For 10 crystals of space group Pmn2_1 that contain nitrogen, the table gives the mean nearest-neighbour distance and lattice parameter c as calculated with PET-MAD-S 1.6 in UPET. The formula gives the mean atomic mass, so no calculation enters it.

| crystal | mean nearest-neighbour distance (Å) | mean atomic mass (u) | c (Å) |
|---|---|---|---|
| In2SbN | 2.3437 | 91.4 | 5.7483 |
| Hf3MoN4 | 2.2432 | 85.9 | 5.1940 |
| TaWCN | 2.1934 | 97.7 | 5.0972 |
| NbWCN | 2.1903 | 75.7 | 5.1199 |
| VWCN | 2.1322 | 65.2 | 4.9075 |
| RuWCN | 2.0569 | 77.7 | 4.9795 |
| Li2AlAgN2 | 1.9883 | 29.5 | 4.8015 |
| GaBSbN | 1.8460 | 54.1 | 5.7589 |
| GaBAsN | 1.7897 | 42.4 | 5.4396 |
| AlBN2 | 1.6343 | 16.5 | 4.4878 |

In most cases, a higher mean atomic mass goes together with a larger mean nearest-neighbour distance. Compare TaWCN with In2SbN: TaWCN has the higher mean atomic mass, 97.7 u against 91.4 u, while its mean nearest-neighbour distance of 2.1934 Å is smaller than the 2.3437 Å of In2SbN. Along VWCN 2.1322 Å, NbWCN 2.1903 Å, TaWCN 2.1934 Å, where one element moves down its group, the mean nearest-neighbour distance rises step by step. The calculations do not establish that each crystal can be made, and a few of them exist only on paper.